Entries: 7 films with (010) faces that contain magnesium. Columns: mean nearest-neighbour distance, work function and density of states near the Fermi level, as calculated with PBE in VASP.

| crystal | crystal structure | film | mean nearest-neighbour distance (Å) | work function (eV) | DOS within 0.2 eV of the Fermi level (states/eV per atom) |
|---|---|---|---|---|---|
| MgCu2O3(010) | Pmmn | 14.3 Å | 1.9622 | 5.5 | 0.39 |
| Li3Mg2(010) | C2/m | 9.6 Å | 2.8919 | 3.3 | 0.49 |
| Mg5Cd(010) | C2/m | 14.3 Å | 3.0919 | 3.4 | 0.44 |
| BaSr2CaMg4(010) | – | 8 Å, Ca at the surface | 3.2761 | 2.6 | 0.89 |
| BaSrMg2(010) | Cm | 8.1 Å | 3.2912 | 2.7 | 0.98 |
| RbBaSr2Mg4(010) | – | 8 Å, Rb at the surface | 3.3226 | 2.4 | 0.90 |
| BaSr2LaMg4(010) | – | 8 Å, La at the surface | 3.3464 | 2.5 | 1.14 |

In most cases a larger work function comes with a smaller mean nearest-neighbour distance. Not every pair follows this. For Mg5Cd(010) the work function is 3.4 eV, for Li3Mg2(010) it is 3.3 eV, yet the mean nearest-neighbour distance of Mg5Cd(010), at 3.0919 Å, is larger than the 2.8919 Å of Li3Mg2(010). Of the entries, 4 contain strontium. Their work function averages 2.5 eV, that of the others 4.1 eV. MgCu2O3(010) has the largest work function (5.5 eV), RbBaSr2Mg4(010) the smallest (2.4 eV).